### Calculated defect formation energy, maximum shift of a host atom and outward shift of the neighbours for point defects in crystals that contain tantalum

The table lists the defect formation energy, maximum shift of a host atom and outward shift of the neighbours of 11 point defects in crystals that contain tantalum, calculated with MACE-MPA-0 in MACE 0.3.16.

```
crystal    crystal structure                                                                                         defect  defect formation energy (eV)  max. shift of a host atom (Å)  mean outward shift of neighbours (Å)
TaWMoN3                   R3                                                            Mo-on-Ta antisite, cell of 24 atoms                         1.378                          0.030                                   0.0
Ti2TaNbC4                R3m                                                            Ti-on-Nb antisite, cell of 32 atoms                        -0.779                          0.032                                   0.0
TaMoN2                  P3m1                                              Mo-on-Ta antisite (site 2 of 2), cell of 32 atoms                         1.269                          0.044                                   0.0
Ta2AsP                  Imm2                                                             P-on-As antisite, cell of 36 atoms                        -0.711                          0.050                                   0.0
TaNb3Al12               P2/m                                              Ta-on-Al antisite (site 3 of 6), cell of 32 atoms                         1.507                          0.051                                   0.0
Ta4C3                    R3m                                                      C vacancy (site 1 of 3), cell of 27 atoms                         1.347                          0.051                                   0.0
Ti3TaAl8                Imm2                                                     Ti vacancy (site 3 of 3), cell of 23 atoms                         1.985                          0.072                                   0.0
Y2TaNbO8                  C2                                               Nb-on-Y antisite (site 1 of 2), cell of 24 atoms                         5.183                          0.122                                  -0.1
TaNbAs2                 Imm2  As vacancy (next to 2 Nb and 4 Ta), −2.4% biaxial strain in the (001) plane, cell of 35 atoms                         3.191                          0.125                                  -0.1
TaS2                       –                                                      S-on-Ta antisite, sheet, cell of 36 atoms                         1.312                          0.131                                  -0.1
TaAlSi2O8              I-4m2                                                     Si vacancy (site 2 of 2), cell of 23 atoms                        11.042                          1.304                                  -0.3
```

The maximum shift of a host atom ranges from 0.030 Å for the Mo-on-Ta antisite in TaWMoN3 up to 1.304 Å for the Si vacancy in TaAlSi2O8. In general, where the outward shift of the neighbours is larger, the maximum shift of a host atom is smaller. Splitting the table, the 3 crystals that contain aluminium give a mean maximum shift of a host atom of 0.476 Å, the remaining ones 0.073 Å. Each defect is neutral, and its energy counts atoms as exchanged with the pure elements.